Table 1 gives calculated values of band gaps for 7 crystals of space group C2/m. The calculations used r2SCAN+D3(BJ) and were run in GPAW. The geometries used here come from an earlier relaxation with r2SCAN. The mean atomic mass is included for reference. It is obtained from the formula rather than computed.

| crystal | band gap (eV) | mean atomic mass (u) |
|---|---|---|
| InSb | 0.00 | 118.29 |
| LiAsSe2 | 0.48 | 59.95 |
| NaSbS2 | 0.55 | 52.22 |
| CsRbCu2S4 | 1.10 | 59.21 |
| Cs8TeSeS2 | 2.19 | 111.16 |
| Zn2Si2GeO8 | 2.84 | 29.81 |
| Mg2Si2GeO8 | 4.21 | 23.49 |

Of the crystals listed, Mg2Si2GeO8 has the largest band gap, at 4.21 eV. The smallest band gap belongs to InSb, at 0.00 eV. In most cases, a higher mean atomic mass goes with a smaller band gap. One exception concerns Cs8TeSeS2 and NaSbS2. Of the two, Cs8TeSeS2 has the higher mean atomic mass, at 111.16 u compared with 52.22 u. Its band gap of 2.19 eV is nevertheless larger than the 0.55 eV found for NaSbS2.